Each of the 9 crystals of the CsCl type below is given with its density, Poisson's ratio, bulk modulus and volume per atom. These were calculated with MEAM in LAMMPS.

```
crystal  density (g/cm³)  Poisson's ratio  bulk modulus (GPa)  volume per atom (Å³)
YMg                3.532             0.29               44.96                 26.61
ZrAg               8.197             0.37              107.66                 20.17
LiMg               1.312             0.22               20.89                 19.77
AlPt              13.144             0.37              242.03                 14.03
TiCo               7.113             0.24              176.49                 12.47
AlNi               5.974             0.30              158.78                 11.91
AlCo               6.105             0.22              162.58                 11.69
FeCo               8.159             0.33              215.23                 11.68
MnCo               8.305             0.41              176.80                 11.38
```

Where the Poisson's ratio is higher, the density is mostly higher as well. An exception is YMg. It has a higher Poisson's ratio than AlCo (0.29 and 0.22), yet a lower density (3.532 g/cm³ and 6.105 g/cm³). AlNi and TiCo likewise do not follow the tendency. With 0.30, the Poisson's ratio of AlNi is higher than the 0.24 of TiCo. Its density of 5.974 g/cm³ is nonetheless lower than 7.113 g/cm³.